For 6 crystals that contain silver, the mean nearest-neighbour distance and density of states near the Fermi level were calculated with vdW-DF-cx using Quantum ESPRESSO, and the results are given below.

| crystal | structure | mean nearest-neighbour distance (Å) | DOS within 0.2 eV of the Fermi level (states/eV per atom) |
|---|---|---|---|
| Ag3Hg | Cu3Au type | 2.921 | 0.26 |
| MgCdAg2 | Heusler | 2.859 | 0.26 |
| CdAg2Au | Heusler | 2.833 | 0.27 |
| LiCdAg2 | Heusler | 2.809 | 0.29 |
| Li2InAg | F-43m | 2.826 | 0.32 |
| InCd2Ag | F-43m | 3.005 | 0.37 |

For these crystals, knowing the mean nearest-neighbour distance says little about the density of states near the Fermi level. The mean nearest-neighbour distance of InCd2Ag, 3.005 Å, is the largest value in the table, and that of LiCdAg2, 2.809 Å, is the smallest.